This page lists the lattice parameter b and mean nearest-neighbour distance of 8 crystals of space group Cm that contain nitrogen. I calculated all values with revTPSS in VASP.

| crystal | b (Å) | mean nearest-neighbour distance (Å) |
|---|---|---|
| Y2AlIn3N6 | 3.3352 | 2.210 |
| Al5InN6 | 3.1767 | 1.911 |
| Al2Ga3BN6 | 3.0652 | 1.800 |
| ScGaIn2N4 | 3.4572 | 2.050 |
| Y2Sc3AlN6 | 3.2526 | 2.175 |
| Al2In3BN6 | 3.2238 | 1.854 |
| Ta2NbN3 | 2.9441 | 2.218 |
| Y2AlGa3N6 | 3.3576 | 1.978 |

Mean nearest-neighbour distance does not follow lattice parameter b in any obvious way in these data. Lattice parameter b ranges from 2.9441 Å for Ta2NbN3 up to 3.4572 Å for ScGaIn2N4. Mean lattice parameter b: 3.2982 Å for the 4 crystals that contain indium, 3.1549 Å for all others.